### Computed minimum direct gap and ionisation energy of sheets that contain sulfur

What follows is a table of 12 sheets that contain sulfur with their minimum direct gap and ionisation energy. None of the values is measured. All were calculated at the rSCAN level using VASP 6.6.1. Before these calculations, the structures had been relaxed with a different method, PBE+D3(BJ).

| crystal | form | minimum direct gap (eV) | ionisation energy (eV) |
|---|---|---|---|
| GaS | turned 180°, S over S | 2.77 | 6.40 |
| WS2 | single layer | 2.03 | 5.94 |
| ZrS2 | single layer | 1.99 | 6.77 |
| MoS2 | single layer | 1.88 | 6.17 |
| SnS2 | 3 layers | 1.88 | 7.03 |
| GaInSeS | single layer | 1.77 | 6.17 |
| In2SeS | 2 layers | 1.67 | 6.27 |
| Zr2Hf3S10 | single layer | 1.46 | 6.74 |
| ZrSnS4 | single layer | 1.27 | 6.92 |
| PtSnS4 | 3 layers | 1.20 | 6.34 |
| Sn2Se3S | 2 layers | 1.07 | 6.35 |
| Bi4Te2Se3S | 2 layers | 0.63 | 5.47 |

Between the ionisation energy and the minimum direct gap there is no clear relation in this table. The mean minimum direct gap is 1.28 eV for the 4 crystals that contain selenium and 1.81 eV for all the others. Of all the crystals listed, GaS has the largest minimum direct gap (2.77 eV) and Bi4Te2Se3S the smallest (0.63 eV).